**Calculated minimum direct gaps of crystals that contain oxygen**

Here we list 9 crystals that contain oxygen together with their minimum direct gaps. The values are results of PBE calculations that we run in CP2K 2026.2. All structures come from a prior relaxation with PBEsol. The formula gives the mean atomic mass, so no calculation enters it.

\begin{tabular}{lrr}
\hline
crystal & mean atomic mass (u) & minimum direct gap (eV) \\
\hline
Ba2NbBiO6 (Pmm2) & 67.3 & 2.23 \\
Y8Te3SO8 (P4/mmm) & 62.7 & 1.63 \\
AlSbO4 (P-42\_1m) & 35.5 & 2.32 \\
Zr2SiGeO8 (Pmmm) & 34.3 & 1.30 \\
Ca2ScNbO6 (Pmm2) & 31.4 & 2.65 \\
SiGeO4 (P-3m1) & 27.5 & 3.69 \\
Al3GaO6 (Cm) & 24.7 & 4.09 \\
Li2SiO3 (Cmc2\_1) & 15.0 & 5.56 \\
CO2 (Ima2) & 14.7 & 7.19 \\
\hline
\end{tabular}

The minimum direct gap ranges from 1.30 eV for Zr2SiGeO8 to 7.19 eV for CO2. As a rule, where the mean atomic mass is higher, the minimum direct gap is smaller. Compare Ba2NbBiO6 with Zr2SiGeO8: Ba2NbBiO6 has the higher mean atomic mass, 67.3 u against 34.3 u, while its minimum direct gap of 2.23 eV is larger than the 1.30 eV of Zr2SiGeO8.